Calculated values: change in volume per atom and maximum gap near the Fermi level of point defects in crystals that contain oxygen

All values in the table were calculated with HSE06 in the unnamed plane-wave code and give the change in volume per atom and maximum gap near the Fermi level of 10 point defects in crystals that contain oxygen.

| crystal | crystal structure | defect | change in volume (%) | max. gap near the Fermi level (eV) |
|---|---|---|---|---|
| Bi2SeO2 | I4/mmm | C-doped, cell of 25 atoms | 6.50 | 1.297 |
| HfO2 | P4_2/nmc | 12.5% Fe | -0.97 | 2.236 |
| Ta2O5 | Cmmm | 2% Se | 0.32 | 2.375 |
| LuVO4 | I4_1/a | 3.12% Se | 4.25 | 2.594 |
| KNbO3 | P4mm | F-doped, cell of 40 atoms | -0.87 | 2.796 |
| Bi2SiO5 | Cmc2_1 | Ga-doped, cell of 32 atoms | 3.29 | 2.810 |
| BiVO4 | I4_1/a | P-doped, cell of 24 atoms | 7.32 | 2.970 |
| AlBiO3 | R3c | 12.5% Sb | 0.54 | 3.925 |
| BaWO4 | I4_1/a | 3.12% Se | 3.34 | 4.326 |
| SiO2 | P4_2/mnm | Pt-doped, cell of 48 atoms | 2.41 | 5.076 |

In this set, the change in volume per atom does not follow the maximum gap near the Fermi level in any clear way.